For 9 crystals of space group Pmm2 that contain germanium, we calculated the density and mean nearest-neighbour distance with PBE, using CP2K. The results are collected in the table that follows. The mean atomic mass was not computed in the calculations but derived from the formula.

```json
[
  {"crystal": "TiNbSiGe", "density (g/cm³)": 6.2, "mean atomic mass (u)": 60.37, "mean nearest-neighbour distance (Å)": 2.619},
  {"crystal": "ZrNbSiGe", "density (g/cm³)": 6.6, "mean atomic mass (u)": 71.21, "mean nearest-neighbour distance (Å)": 2.681},
  {"crystal": "V2GeSnH2", "density (g/cm³)": 6.8, "mean atomic mass (u)": 49.21, "mean nearest-neighbour distance (Å)": 2.126},
  {"crystal": "Ni2SiGe", "density (g/cm³)": 7.1, "mean atomic mass (u)": 54.53, "mean nearest-neighbour distance (Å)": 2.362},
  {"crystal": "HfW2GeO10", "density (g/cm³)": 7.2, "mean atomic mass (u)": 55.63, "mean nearest-neighbour distance (Å)": 1.854},
  {"crystal": "ZrHfTi2Ge4", "density (g/cm³)": 7.6, "mean atomic mass (u)": 82.00, "mean nearest-neighbour distance (Å)": 2.709},
  {"crystal": "Ti2Ta2Si3Ge", "density (g/cm³)": 8.2, "mean atomic mass (u)": 76.81, "mean nearest-neighbour distance (Å)": 2.574},
  {"crystal": "HfNbSiGe", "density (g/cm³)": 8.8, "mean atomic mass (u)": 93.03, "mean nearest-neighbour distance (Å)": 2.662},
  {"crystal": "Au6GeSn", "density (g/cm³)": 15.0, "mean atomic mass (u)": 171.64, "mean nearest-neighbour distance (Å)": 2.908}
]
```

No crystal here exceeds Au6GeSn in mean nearest-neighbour distance, which reaches 2.908 Å, and none falls below HfW2GeO10, at 1.854 Å. The mean nearest-neighbour distance and the mean atomic mass are broadly linked, in that crystals with a larger mean nearest-neighbour distance mostly show a higher mean atomic mass. Compare TiNbSiGe and Ti2Ta2Si3Ge: the mean nearest-neighbour distance is larger for TiNbSiGe (2.619 Å, against 2.574 Å), while the mean atomic mass is lower (60.37 u, against 76.81 u). Going down a group of the periodic table for one element, as in TiNbSiGe 2.619 Å, ZrNbSiGe 2.681 Å, HfNbSiGe 2.662 Å, the mean nearest-neighbour distance changes without a uniform trend.